The table below contains 8 indium-doped crystals, together with their density of states near the Fermi level, change in volume per atom and distance to the site's neighbours as calculated in VASP with PBEsol.

```
crystal     crystal structure                      defect  DOS within 0.4 eV of the Fermi level (states/eV per atom)  change in volume (%)  mean distance to neighbours (Å)
Li2Si                    R-3m  In-doped, cell of 24 atoms                                                      0.197                   3.6                            2.506
Si3GeC2                    Cm  In-doped, cell of 24 atoms                                                      0.116                   3.5                            2.164
TaSiC2                 P6_3mc  In-doped, cell of 32 atoms                                                      0.304                   2.7                            2.172
Hf2Ge                  I4/mcm  In-doped, cell of 24 atoms                                                      0.522                   1.9                            2.835
Li2ZnPd4Sn               R-3m  In-doped, cell of 32 atoms                                                      0.383                   1.9                            2.707
ZrAl2                P6_3/mmc  In-doped, cell of 36 atoms                                                      0.380                   0.9                            2.709
Li3Mg3Ag2                Amm2  In-doped, cell of 32 atoms                                                      0.362                   0.6                            2.967
SnSb                rock salt  In-doped, cell of 32 atoms                                                      0.481                  -0.1                            3.062
```

Of all crystals listed, In-doped Li2Si has the largest change in volume per atom (3.6 %), while In-doped SnSb has the smallest (-0.1 %). The change in volume per atom broadly runs against the distance to the site's neighbours: where the distance to the site's neighbours is larger, the change in volume per atom is mostly smaller. An exception is found in In-doped Li2Si and In-doped Si3GeC2: although the distance to the site's neighbours of In-doped Li2Si is larger (2.506 Å against 2.164 Å), its change in volume per atom is larger than that of In-doped Si3GeC2 (3.6 % against 3.5 %).